For 6 crystals of three elements, the table gives the effective electron mass and minimum direct gap as obtained from r2SCAN+D3(BJ) calculations carried out with the unnamed code. The atomic positions and cell shapes had already been relaxed with PBE before the present calculations. No calculation enters the mean atomic mass. It follows from the formula of each crystal.

```
crystal   structure  electron mass (mₑ)  mean atomic mass (u)  minimum direct gap (eV)
ScInN2           C2                 0.2                  46.9                      2.2
Sn4Se5S3         Cm                 0.4                  80.5                      0.7
ZnHg2Te3         C2                 0.2                 141.6                      1.2
ZnHg2Se3         C2                 0.4                 117.2                      1.3
V3Bi3N8          Pm                 0.9                  63.7                      0.9
MgZn7O8          Pm                 0.2                  38.1                      1.4
```

The effective electron mass and the minimum direct gap run roughly against each other: a larger effective electron mass usually comes with a smaller minimum direct gap. ZnHg2Se3 and ZnHg2Te3 go against this trend. ZnHg2Se3 has the larger effective electron mass of the two (0.4 mₑ against 0.2 mₑ), yet its minimum direct gap, 1.3 eV, is larger than that of ZnHg2Te3, 1.2 eV. Of the crystals listed, ScInN2 has the largest minimum direct gap, 2.2 eV, and Sn4Se5S3 the smallest, 0.7 eV.